Using VASP 6.6.1 with r2SCAN+D3(BJ), shear modulus and volume per atom were calculated for 7 crystals that contain sulfur. The table gives the results.

| crystal | shear modulus (GPa) | volume per atom (Å³) |
|---|---|---|
| PtS2 (CdI2 type) | 36.75 | 18.50 |
| GaS (R-3m) | 25.25 | 21.51 |
| Bi2Te2S (R-3m) | 18.99 | 31.79 |
| Ga2SeS (Cm) | 16.96 | 23.25 |
| Al4TeSe2S (P3m1) | 18.69 | 25.54 |
| ZrSiS4 (P2/m) | 24.83 | 20.50 |
| Mg2SeS (P-4m2) | 19.28 | 23.94 |

Of all entries, Bi2Te2S has the largest volume per atom (31.79 Å³) and PtS2 the smallest (18.50 Å³). In general, the volume per atom falls as the shear modulus rises, with a few departures. Bi2Te2S and Ga2SeS go against this: Bi2Te2S has the higher shear modulus (18.99 GPa against 16.96 GPa), yet its volume per atom is larger, 31.79 Å³ against 23.25 Å³. Compare Bi2Te2S and Mg2SeS. Their shear moduli almost match (18.99 GPa, 19.28 GPa), while their volumes per atom differ clearly (31.79 Å³, 23.94 Å³).